Using UPET at the PET-OMat-S+D3(BJ) level, the lattice parameter b and Poisson's ratio were obtained for 10 crystals of space group P2/m that contain nitrogen. They are listed below.

```
crystal      b (Å)  Poisson's ratio
Sc2AlIn3N6  3.2028           0.2498
Sc7InN8     3.1879           0.2095
Sc5AlN6     3.1214           0.2060
YScAlInN4   3.2322           0.2561
Sc3AlIn2N6  3.1556           0.2205
ScAlIn2N4   3.1759           0.2634
Y3Sc2InN6   3.3415           0.2279
Y2ScAlN4    3.2390           0.2394
YAl2InN4    3.1374           0.2402
YSc2InN4    3.2828           0.2354
```

The largest lattice parameter b belongs to Y3Sc2InN6 (3.3415 Å) and the smallest to Sc5AlN6 (3.1214 Å). The lattice parameter b and the Poisson's ratio appear unrelated for these crystals. Crystals that contain aluminium (7 of them) have an average lattice parameter b of 3.1806 Å, and the others one of 3.2707 Å.